## The volume per atom and density of crystals of space group P4mm

Below are calculated values for 8 crystals of space group P4mm. The table gives the volume per atom and density, computed with PBEsol in VASP. The calculations do not give the mean atomic mass. It is derived from the formula of each crystal.

| crystal | mean atomic mass (u) | volume per atom (Å³) | density (g/cm³) |
|---|---|---|---|
| GaCoCu2 | 64 | 11.6 | 9.16 |
| WSO6 | 39 | 12.0 | 5.41 |
| TiSbO3 | 44 | 12.8 | 5.65 |
| Zn2Ni2AsP | 59 | 13.1 | 7.49 |
| Ti2CuRu | 65 | 14.1 | 7.69 |
| TaNbRu2 | 119 | 15.6 | 12.70 |
| Cs3TaNb2O9 | 61 | 17.7 | 5.69 |
| Sr2H2BrCl | 49 | 19.9 | 4.06 |

Here the mean atomic mass and the volume per atom seem unrelated. Neither tracks the other in a clear way. The volume per atom is largest for Sr2H2BrCl (19.9 Å³) and smallest for GaCoCu2 (11.6 Å³).